The table lists the density and net spin moment per atom of 11 crystals that contain boron. All values were calculated with PBEsol in VASP 6.6.1.

```
crystal     structure  density (g/cm³)  net moment per atom (μB)
MnCo2B           Pnma              8.2                       1.2
MnB              Pnma              6.8                       0.9
Fe2Co2BC           Pm              7.6                       0.7
FeCo2NiB2        Fmm2              8.3                       0.6
AlInFe4B4        Cmmm              7.1                       0.4
FeMoB2         Pmc2_1              7.9                       0.4
FePtB2           Amm2             12.3                       0.3
Fe2Ni3IrB6       Amm2              9.2                       0.2
Fe2CoPdB4          Pm              8.1                       0.1
VMnInB2          C2/m              7.5                       0.1
MnWB8            P2/m              6.9                       0.1
```

No clear trend links the net spin moment per atom to the density here. The density of FePtB2 is the highest in this set, at 12.3 g/cm³. At the other end, MnB has a density of 6.8 g/cm³.